**Surface energy, electron affinity and ionisation energy of films that contain sulfur, calculated**

This memo covers 13 films that contain sulfur. For each, surface energy, electron affinity and ionisation energy were calculated with PBE, using CP2K.

```
crystal         crystal structure    film  surface energy (J/m²)  electron affinity (eV)  ionisation energy (eV)
NiPt3S4(110)                 Pmmm   9.0 Å                   0.69                    5.02                    5.26
Co2SbAsS2(001)               P2_1   5.7 Å                   0.69                    4.46                    4.55
Cd3TeSeS(100)                Imm2   6.6 Å                   0.28                    4.13                    5.38
LiNbS2(11-20)            P6_3/mmc   6.7 Å                   1.49                    4.06                    4.19
CdHgSeS(11-20)                R3m   4.3 Å                   0.17                    3.93                    5.65
Cd2SeS(11-20)                 R3m   4.3 Å                   0.25                    3.89                    5.95
Ti2SeS(100)                  Imm2   6.7 Å                   1.30                    3.86                    3.95
MgCdSeS(11-20)                R3m   6.3 Å                   0.42                    3.79                    5.99
Pb5TeS4(010)                 C2/m   8.6 Å                   0.26                    3.44                    4.72
Hf2P2S(10-11)               P-3m1   6.2 Å                   0.88                    3.30                    3.81
ScTlS2(11-20)            P6_3/mmc   3.8 Å                   0.33                    3.28                    5.86
PbS(110)                rock salt   8.5 Å                   0.28                    3.25                    4.60
Ca3Se2S(11-20)              P-6m2  10.2 Å                   0.76                    2.39                    4.49
```

- The surface energy of LiNbS2(11-20) is the highest in the set (1.49 J/m²). The surface energy of CdHgSeS(11-20) is the lowest (0.17 J/m²).
- In most cases, a higher surface energy goes with a lower ionisation energy.
- MgCdSeS(11-20) and Pb5TeS4(010) do not fit. With 0.42 J/m² against 0.26 J/m², MgCdSeS(11-20) has the higher surface energy. Its ionisation energy, 5.99 eV, is nonetheless higher than that of Pb5TeS4(010), 4.72 eV.
- Grouped by whether they contain cadmium: mean surface energy is 0.28 J/m² for the 4 that do and 0.74 J/m² for those that do not.